## Volume per atom, density and density of states near the Fermi level of crystals that contain cobalt

This table holds volume per atom, density and density of states near the Fermi level for 9 crystals that contain cobalt. The values come from r2SCAN calculations in GPAW. Mean atomic mass comes from the formula, not from the calculations.

| crystal | structure | volume per atom (Å³) | density (g/cm³) | DOS within 0.2 eV of the Fermi level (states/eV per atom) | mean atomic mass (u) |
|---|---|---|---|---|---|
| Co2Ge | P6_3/mmc | 11.20 | 9.41 | 0.870 | 63.50 |
| Mn2AlCo4Ge | P4/mmm | 11.49 | 8.04 | 0.422 | 55.65 |
| FeCo2Pd | C2/m | 12.60 | 9.23 | 0.685 | 70.03 |
| NbCo2Ru | P4/mmm | 12.72 | 10.18 | 0.916 | 77.96 |
| Co2PtSi6 | I4/mmm | 13.61 | 6.53 | 0.263 | 53.50 |
| NbCo2Ir | Heusler | 13.70 | 12.22 | 1.068 | 100.75 |
| HfTaCo4Ge4 | Cmmm | 13.93 | 10.56 | 0.499 | 88.57 |
| HfCoPt2Si4 | Pm | 14.88 | 10.32 | 0.400 | 92.49 |
| YNbCoAu | Amm2 | 18.83 | 9.65 | 0.457 | 109.43 |

Crystals with a higher mean atomic mass mostly have a larger volume per atom. One exception: Co2Ge has a higher mean atomic mass than Co2PtSi6 (63.50 u against 53.50 u), while its volume per atom is smaller (11.20 Å³ against 13.61 Å³).

Calculations of this kind do not show whether all of these crystals can be made, and some exist only on paper.